We calculated the band gaps of 9 crystals of three elements with HSE06, using VASP 6.6.1. The results are collected in the table. All calculations started from structures that had been relaxed with PBEsol. The mean atomic mass needed no calculation beyond the formula.

```
crystal   structure  mean atomic mass (u)  band gap (eV)
CsSrBr3        Pnma                    92            5.9
RbFeF4       P4/mmm                    36            4.8
NaNO2          Imm2                    17            4.4
CaTiO3         Pnma                    27            3.9
Rb4ZrSe4      P-43m                    83            3.7
CuScO2         R-3m                    35            3.0
MgIn2S4      spinel                    55            2.8
ScAlN2         Pmmn                    25            2.0
Cu2GeSe3         Cc                    73            0.4
```

The band gap did not follow the mean atomic mass in any clear way here. At the top of the range for band gap was CsSrBr3 with 5.9 eV. At the bottom was Cu2GeSe3 with 0.4 eV.